Crystals that contain tellurium: band gap, shear modulus and Poisson's ratio

The table lists the band gap, shear modulus and Poisson's ratio of 6 crystals that contain tellurium, which we calculate with PBEsol in VASP.

```
crystal     structure  band gap (eV)  shear modulus (GPa)  Poisson's ratio
Ga4Te2SeS3         Cm           1.82                 19.0           0.2145
Cd2TeS          I-42d           0.67                 15.6           0.3603
MgZnHg2Te4       Pmm2           0.23                 15.0           0.3410
ZrInAgTe3      P2_1/m           0.00                 18.8           0.2589
GeSn2Te4         C2/m           0.00                 14.1           0.3282
In2TeSe        P4/mmm           0.00                 23.8           0.3033
```

Sorting by the band gap leaves the shear modulus without any clear pattern.

Some of these crystals exist only on paper, and calculations like these do not reveal whether every one of them can be made.